Here we present surface energy and mean nearest-neighbour distance for 18 films that contain oxygen, all calculated with MACE-MPA-0 in MACE.

| crystal | crystal structure | film | surface energy (J/m²) | mean nearest-neighbour distance (Å) |
|---|---|---|---|---|
| OsO2(100) | rutile | 6.7 Å | 1.708 | 1.9479 |
| Al2SiGeO7(010) | Cm | 7.9 Å | 1.585 | 1.7344 |
| TiO(10-10) | P-62m | 11.6 Å | 1.139 | 2.0017 |
| NbGaO4(100) | Cmmm | 13.1 Å | 1.133 | 1.9042 |
| MgTiO3(11-20) | R-3 | 5.1 Å | 1.107 | 1.9041 |
| AlGaO3(001) | C2/m | 22.2 Å | 1.053 | 1.8126 |
| TiGeO4(010) | Cmmm | 9.8 Å | 0.937 | 1.8925 |
| YZnAsO(100) | P4/nmm | 5.9 Å | 0.918 | 2.3121 |
| GeSnO4(010) | Cmmm | 6.6 Å | 0.896 | 1.9475 |
| LuScO3(001) | C2/m | 11.7 Å | 0.850 | 2.1084 |
| Li2MgZrO4(100) | I-4m2 | 8.4 Å | 0.732 | 2.0549 |
| Ca2CuO3(001) | Immm | 6.0 Å | 0.717 | 2.1024 |
| Mg2ZnCdO4(110) | P4mm | 6.6 Å | 0.592 | 2.0902 |
| MgGeO3(001) | C2/m | 6.2 Å | 0.591 | 1.9076 |
| Ba2HfO4(001) | I4/mmm | 20.0 Å | 0.520 | 2.2822 |
| ScAlO3(100) | C2/m | 18.5 Å | 0.516 | 1.8429 |
| VGeO4(010) | Cmmm | 12.9 Å | 0.510 | 1.8793 |
| TiO2(001) | C2/m | 18.8 Å | 0.349 | 1.8683 |

We find no clear connection between the mean nearest-neighbour distance and the surface energy in this set. OsO2(100) and GeSnO4(010) have nearly the same mean nearest-neighbour distance (1.9479 Å and 1.9475 Å) but clearly different surface energies (1.708 J/m² and 0.896 J/m²).